### A table of elastic constant C44, elastic constant C12 and shear modulus for crystals that contain tungsten

Each row of the table is one of 14 crystals that contain tungsten, and the columns give the elastic constant C44, elastic constant C12 and shear modulus. These numbers were not measured but calculated, with r2SCAN in the unnamed plane-wave code.

```
crystal	structure	C44 (GPa)	C12 (GPa)	shear modulus (GPa)
Rb2WCl6	Fm-3m	10	12.0	8
K2WCl6	Fm-3m	11	14.1	8
NbAlWC	P-6m2	158	89.9	131
Nb3Al2WC2	P3m1	154	97.7	125
CuIr2W	P4/mmm	170	133.1	134
Nb2W2C3	I4/mmm	135	140.9	167
TaWC	P3m1	162	147.6	173
Ti2TaW	Heusler	42	162.6	31
Nb2W3	I4/mmm	89	168.0	104
Ta3WC2	P3m1	138	169.6	153
TaW2	I4/mmm	115	182.2	125
Nb2W3	R-3m	117	182.6	100
NbW4	R-3m	147	194.4	136
NbNiWMo	F-43m	97	223.3	58
```

It helps to compare groups. Among the 5 crystals that contain carbon, the shear modulus averages 150 GPa, whereas the remaining crystals average 78 GPa. In this table, a higher elastic constant C44 mostly comes with a higher shear modulus. We should read this as a tendency, since not every pair of crystals follows it. We can see an exception when we compare NbAlWC with Nb2W2C3. NbAlWC has the higher elastic constant C44 (158 GPa against 135 GPa), and yet its shear modulus of 131 GPa is lower than the 167 GPa of Nb2W2C3.